### Crystals of space group F-43m that contain iridium: elastic constant C12, elastic constant C44, Poisson's ratio and mean nearest-neighbour distance

Here we look at 7 crystals of space group F-43m that contain iridium. For each one, the table gives the elastic constant C12, elastic constant C44, Poisson's ratio and mean nearest-neighbour distance, calculated with PET-MAD-S 1.6 using UPET 0.3.1.

```
crystal   C12 (GPa)  C44 (GPa)  Poisson's ratio  mean nearest-neighbour distance (Å)
CaHfZnIr       80.0      20.33           0.3853                               2.9014
TiAlIrW       194.2      91.23           0.3843                               2.6835
MgZrTlIr      107.6      56.46           0.3738                               2.8888
ScTiIr4       192.5     108.51           0.3292                               2.7264
MgZrInIr      110.0      76.75           0.3262                               2.8616
MgZrAlIr      110.1      86.31           0.3053                               2.7930
TiCu4Ir       118.6      82.35           0.2931                               2.4990
```

In this table, a larger mean nearest-neighbour distance mostly comes with a lower elastic constant C12. We should read this as a tendency, since not every pair of crystals follows it. One exception is given by TiAlIrW and TiCu4Ir, with values of mean nearest-neighbour distance of 2.6835 Å and 2.4990 Å and values of elastic constant C12 of 194.2 GPa and 118.6 GPa. Here the crystal with the larger mean nearest-neighbour distance, TiAlIrW, has the higher elastic constant C12.

One point to remember is that some of these crystals exist only on paper. Calculations of this kind do not show whether they can all be made.